**Table: elastic constant C11 and shear modulus of crystals of space group P4/mmm that contain oxygen**

Entries: 12 crystals of space group P4/mmm that contain oxygen. Columns: elastic constant C11 and shear modulus, as calculated with MACE-MPA-0 in MACE 0.3.16.

| crystal | C11 (GPa) | shear modulus (GPa) |
|---|---|---|
| LiAlO2 | 372.77 | 156.93 |
| CaZrAl2O6 | 344.42 | 128.63 |
| La3Al2FeO9 | 318.88 | 110.73 |
| Sr3Hf2TaO9 | 337.87 | 88.58 |
| KSn2BiO6 | 245.68 | 74.07 |
| KLaCr2O6 | 214.58 | 69.92 |
| Ba2LaNbCu2O8 | 269.55 | 59.28 |
| CaTiSeO2 | 278.84 | 56.52 |
| RbLaPb2O6 | 197.82 | 55.05 |
| ScAlIn2O6 | 213.50 | 52.25 |
| NdGdV2O6 | 281.60 | 45.09 |
| Ba3CaN2O | 73.80 | 22.31 |

In most cases a higher shear modulus comes with a higher elastic constant C11. KLaCr2O6 and NdGdV2O6 run against this: KLaCr2O6 has the higher shear modulus (69.92 GPa against 45.09 GPa), yet its elastic constant C11 is lower, 214.58 GPa against 281.60 GPa. KSn2BiO6 against CaTiSeO2 breaks the tendency too. The shear modulus of KSn2BiO6 is higher (74.07 GPa vs. 56.52 GPa), but its elastic constant C11, 245.68 GPa, is lower than the 278.84 GPa of CaTiSeO2. The 4 crystals that contain aluminium have a mean elastic constant C11 of 312.39 GPa. The others average 237.47 GPa.

Some of these crystals exist only on paper, and the calculations do not tell which of them can be made.